**Values of density of states near the Fermi level and lattice parameter a calculated for crystals of space group Pmm2 that contain nitrogen**

Listed below are the density of states near the Fermi level and lattice parameter a of 12 crystals of space group Pmm2 that contain nitrogen, as calculated with rev-vdW-DF2 using VASP.

| crystal | DOS within 0.2 eV of the Fermi level (states/eV per atom) | a (Å) |
|---|---|---|
| GaB3Sb2N2 | 0.184 | 3.3284 |
| WMoN2 | 0.529 | 2.8609 |
| InBPN | 0.359 | 2.9897 |
| AlB3Sb2N2 | 0.109 | 3.4123 |
| SnPbNF | 0.211 | 3.5659 |
| InBSbN | 0.336 | 2.8754 |
| AlBSbN | 0.244 | 2.8560 |
| AlGaSbN | 0.306 | 3.2844 |
| ScB3N4 | 0.176 | 2.6626 |
| InB3N4 | 0.097 | 2.6902 |
| B3SbN4 | 0.216 | 2.6398 |
| GaBSb2N4 | 0.336 | 3.0491 |

When the crystals are compared by lattice parameter a, no consistent trend in the density of states near the Fermi level is observed.

Calculations of this kind do not show whether all of these crystals can be made, and some of them exist only on paper.